Formation energy, band gap and mean nearest-neighbour distance of crystals of space group Cm that contain sulfur

We look at 10 crystals of space group Cm that contain sulfur. The table gives their formation energy, band gap and mean nearest-neighbour distance. The values were calculated in the unnamed plane-wave code with PBE. Note the mean atomic mass column. It is taken from the formula, not from the calculations.

| crystal | formation energy (eV/atom) | band gap (eV) | mean atomic mass (u) | mean nearest-neighbour distance (Å) |
|---|---|---|---|---|
| Sn4TeSe2S5 | -0.308 | 0.2 | 77 | 2.657 |
| Cd10Te8SeS | -0.477 | 0.3 | 113 | 2.784 |
| Zn3CdTe2SeS | -0.550 | 0.7 | 84 | 2.513 |
| Zn5HgSe2S4 | -0.658 | 0.8 | 68 | 2.401 |
| Zn7HgSe2S6 | -0.693 | 1.2 | 63 | 2.384 |
| MgZn4HgSe2S4 | -0.756 | 1.0 | 64 | 2.411 |
| MgCd5S6 | -0.788 | 1.4 | 65 | 2.533 |
| LaTa2AlS8 | -1.105 | 1.0 | 65 | 2.342 |
| Mg5HgSe2S4 | -1.172 | 1.6 | 51 | 2.501 |
| Ti4SN4O | -1.531 | 1.8 | 30 | 1.921 |

Ti4SN4O has the largest band gap in the table, 1.8 eV. The smallest band gap belongs to Sn4TeSe2S5, with 0.2 eV. Sort the crystals by band gap. The formation energy then mostly falls. So a larger band gap tends to mean a lower formation energy. Compare Zn7HgSe2S6 and LaTa2AlS8. The band gap is larger for Zn7HgSe2S6, 1.2 eV against 1.0 eV. Still, the formation energy of Zn7HgSe2S6 is higher, -0.693 eV/atom against -1.105 eV/atom. Split the table in two. The 3 crystals that contain tellurium have a mean band gap of 0.4 eV. The rest have 1.3 eV.